For 12 crystals that contain tungsten, the density and volume per atom were calculated with LDA using SIESTA 5.4.2, and the results are given below. The column for mean atomic mass was derived from the chemical formula, not calculated.

| crystal | density (g/cm³) | mean atomic mass (u) | volume per atom (Å³) |
|---|---|---|---|
| WSe3 (P4/nmm) | 5.54 | 105.19 | 31.5 |
| WMoO6 (P2_1/m) | 5.72 | 46.97 | 13.6 |
| WMo2S6 (Cm) | 6.22 | 63.12 | 16.9 |
| W3MoO12 (P4mm) | 6.39 | 52.47 | 13.6 |
| W3MoO12 (R-3) | 6.46 | 52.47 | 13.5 |
| NbWSe2S2 (P-6m2) | 7.29 | 83.13 | 18.9 |
| TiTaWSi6 (P2) | 7.91 | 64.57 | 13.5 |
| TaWSi4 (C2/m) | 9.69 | 79.52 | 13.6 |
| Ti2W2CN (I-4m2) | 11.17 | 81.57 | 12.1 |
| WB2 (P6/mmm) | 13.28 | 68.49 | 8.6 |
| NiW (R-3m) | 15.56 | 121.27 | 12.9 |
| Hf2W3N5 (I4/mmm) | 15.60 | 97.85 | 10.4 |

- A larger volume per atom generally went together with a lower density.
- One exception was NbWSe2S2: its volume per atom was larger than that of WMoO6 (18.9 Å³ against 13.6 Å³), yet its density was higher (7.29 g/cm³ against 5.72 g/cm³).
- Although NbWSe2S2 had the larger volume per atom, it was the denser of the two because its atoms were heavier on average, at 83.13 u against 46.97 u for WMoO6.
- Of all entries, the density of Hf2W3N5 was highest (15.60 g/cm³), and that of WSe3 was lowest (5.54 g/cm³).